### A survey of band gaps in crystals that contain zinc

Calculations with AM05 in SIESTA supplied the band gaps for the 19 crystals that contain zinc listed here. Relaxation of the crystal structures preceded these calculations and was carried out with r2SCAN. The mean atomic mass in the table is not a result of the calculations. It follows directly from the chemical formula.

\begin{tabular}{lrr}
\hline
crystal & mean atomic mass (u) & band gap (eV) \\
\hline
ZnCd2Hg3Te3Se3 (Cm) & 125.97 & 0.0 \\
ZnCd4HgTe3Se3 (Cm) & 111.28 & 0.3 \\
ZnCd5Te3Se3 (Cm) & 103.93 & 0.5 \\
ZnWSe4 (Pnc2) & 94.18 & 0.0 \\
LaZn2 (Imma) & 89.89 & 0.0 \\
ZnCu6Bi (Pmm2) & 81.95 & 0.0 \\
ZnCd5Se3S3 (P3m1) & 80.04 & 0.8 \\
Zr4Ti4ZnAg3 (I4mm) & 78.78 & 0.0 \\
Zn5TeSe4 (I-4m2) & 77.04 & 1.2 \\
Zn2Cd3Se2S3 (R3m) & 72.21 & 0.9 \\
BaZn2P2 (I4/mmm) & 66.01 & 0.0 \\
ZnGaIn3CdO8 (R3m) & 51.43 & 1.3 \\
ZnGeP2 (I-42d) & 49.99 & 1.2 \\
Zn2SnO3 (I4/mmm) & 49.58 & 0.0 \\
Zn3Al2SnO8 (Cm) & 35.49 & 1.9 \\
MgZnMo2O8 (P2) & 34.13 & 2.3 \\
Mg2Zn3O5 (Cm) & 32.47 & 1.7 \\
Mg2Zn2SiSnO8 (C2/m) & 32.44 & 2.0 \\
MgZnSiO4 (Imma) & 25.97 & 2.9 \\
\hline
\end{tabular}

Separating out the 4 crystals that contain magnesium gives an average band gap of 2.2 eV for this group and 0.5 eV for all others. The table points to an inverse tendency: the mean atomic mass mostly declines as the band gap grows. The trend fails for ZnCd5Se3S3 against Zn2SnO3: ZnCd5Se3S3 leads in band gap (0.8 eV against 0.0 eV), but its mean atomic mass is higher (80.04 u against 49.58 u). Calculations of this kind cannot show whether all of these crystals can actually be made, and some of them exist only on paper.